Crystals of space group P4/mmm that contain fluorine, computed lattice parameter a and density

Calculated lattice parameter a and density for 6 crystals of space group P4/mmm that contain fluorine follow. Method: MACE-MPA-0, program: MACE. The mean atomic mass column comes from the chemical formula, not from the calculations.

| crystal | mean atomic mass (u) | a (Å) | density (g/cm³) |
|---|---|---|---|
| Na4H3F | 14 | 3.3930 | 1.73 |
| Al2InF9 | 28 | 3.9053 | 3.23 |
| NbTeF2 | 65 | 4.1020 | 4.69 |
| CsLiZnF4 | 40 | 4.1135 | 3.90 |
| BaCaF4 | 42 | 4.1530 | 4.04 |
| K2WCl2F4 | 45 | 4.2426 | 3.47 |

K2WCl2F4 has the largest lattice parameter a, 4.2426 Å. Na4H3F has the smallest, 3.3930 Å. A higher mean atomic mass generally goes with a larger lattice parameter a, though not in every case. Compare NbTeF2 and BaCaF4: mean atomic mass is 65 u and 42 u, lattice parameter a is 4.1020 Å and 4.1530 Å. So NbTeF2 has the higher mean atomic mass but the smaller lattice parameter a.